This table collects calculated values of band gap and density for 12 crystals that contain oxygen. The calculations used PBEsol as implemented in GPAW 26.7.0.

```json
[
  {"crystal": "La2AlBiO6", "structure": "P4/mmm", "band gap (eV)": 0.0, "density (g/cm³)": 7.3},
  {"crystal": "Cu2PdPtO4", "structure": "P2/m", "band gap (eV)": 0.0, "density (g/cm³)": 9.3},
  {"crystal": "Cd2SnO4", "structure": "spinel", "band gap (eV)": 0.2, "density (g/cm³)": 7.0},
  {"crystal": "LuTaO4", "structure": "Pc", "band gap (eV)": 3.5, "density (g/cm³)": 9.7},
  {"crystal": "RbO", "structure": "zinc blende", "band gap (eV)": 0.0, "density (g/cm³)": 2.8},
  {"crystal": "Si6GeSnO16", "structure": "C2", "band gap (eV)": 3.9, "density (g/cm³)": 2.8},
  {"crystal": "ZrCo2PbO6", "structure": "P4/mmm", "band gap (eV)": 0.0, "density (g/cm³)": 8.4},
  {"crystal": "LaYTi2O6", "structure": "P4/mmm", "band gap (eV)": 0.0, "density (g/cm³)": 6.0},
  {"crystal": "HgSO4", "structure": "Pmn2_1", "band gap (eV)": 1.5, "density (g/cm³)": 6.4},
  {"crystal": "LaScTi2O6", "structure": "Cm", "band gap (eV)": 0.0, "density (g/cm³)": 5.2},
  {"crystal": "Ag3BiO3", "structure": "R3c", "band gap (eV)": 1.6, "density (g/cm³)": 8.5},
  {"crystal": "Ti2GeO6", "structure": "C2", "band gap (eV)": 3.7, "density (g/cm³)": 2.9}
]
```

The 3 crystals that contain titanium have a mean density of 4.7 g/cm³. The others average 6.9 g/cm³. Within this set, knowing the band gap of a crystal says little about its density.

Measured band gaps are usually larger than those calculated with PBEsol. A calculation of this kind does not prove that a crystal can be made. Some of the crystals here exist only on paper.